### Results for crystals that contain gallium: density and volume per atom

For 13 crystals that contain gallium, the density and volume per atom were calculated with PET-MAD-S 1.6+D3(BJ), using UPET 0.3.1, and are collected in the table. No calculation is involved in the mean atomic mass, which is fixed by the formula.

```
crystal	density (g/cm³)	mean atomic mass (u)	volume per atom (Å³)
Sc2GaInB2N6 (C2)	4.8	31.7	10.947
Sc4Al2GaInN8 (P2/m)	5.3	33.1	10.430
Y2AlGa3In2N8 (Pm)	5.7	47.2	13.780
AgGaS2 (R-3m)	5.0	60.4	20.060
Al4GaInAs6 (P3m1)	4.4	61.8	23.439
NaGaTeS (R3m)	3.6	63.1	28.912
GaAs (zinc blende)	5.4	72.3	22.444
Ga8Te3Se3S2 (Pm)	5.0	77.6	25.906
Ga3InAs4 (P-43m)	5.4	78.0	23.812
Ga3InSe4 (Cm)	5.2	80.0	25.666
Ga2TeSe (P-3m1)	5.3	86.5	27.294
Ga4Te3Se (P3m1)	5.3	92.6	28.755
Ga4Te3Se (P-6m2)	5.3	92.6	28.745
```

- Of the listed crystals, NaGaTeS has the largest volume per atom, at 28.912 Å³, and Sc4Al2GaInN8 the smallest, at 10.430 Å³.
- Where the volume per atom is larger, the mean atomic mass is usually higher too.
- Not all crystals follow this pattern. For NaGaTeS, the volume per atom is 28.912 Å³ and thus larger than the 25.666 Å³ of Ga3InSe4, while the mean atomic mass of NaGaTeS (63.1 u) is lower than that of Ga3InSe4 (80.0 u).
- A similar volume per atom, 28.912 Å³ for NaGaTeS and 28.745 Å³ for Ga4Te3Se (P-6m2), is accompanied by a clearly different mean atomic mass: 63.1 u and 92.6 u respectively.